LDA calculations with GPAW were performed for 8 crystals of space group Cm, and the resulting minimum direct gaps are given in the table. The crystal structures had been relaxed beforehand with r2SCAN. Unlike the other quantities, the mean atomic mass is fixed by the chemical formula and requires no calculation.

```
crystal,minimum direct gap (eV),mean atomic mass (u)
Cd5HgSeS5,0.439,83.49
Ga4N3F3,0.760,37.79
Ga3AlN4,2.551,36.52
Sc3AlB2N6,2.242,22.29
AlGa7N8,2.278,39.19
W3MoO12,1.108,52.47
ZnCd5SeS5,0.774,72.23
Al3GaSe6,0.911,62.45
```

A larger minimum direct gap is generally accompanied by a lower mean atomic mass, although the trend is not strict. An exception is provided by W3MoO12 and Ga4N3F3: W3MoO12 has the larger minimum direct gap (1.108 eV against 0.760 eV), yet its mean atomic mass is higher (52.47 u against 37.79 u).

A mean minimum direct gap of 1.996 eV is found for the 4 crystals that contain aluminium, and of 0.770 eV for the others. Among the crystals listed, Ga3AlN4 exhibits the largest minimum direct gap, at 2.551 eV, while Cd5HgSeS5 exhibits the smallest, at 0.439 eV.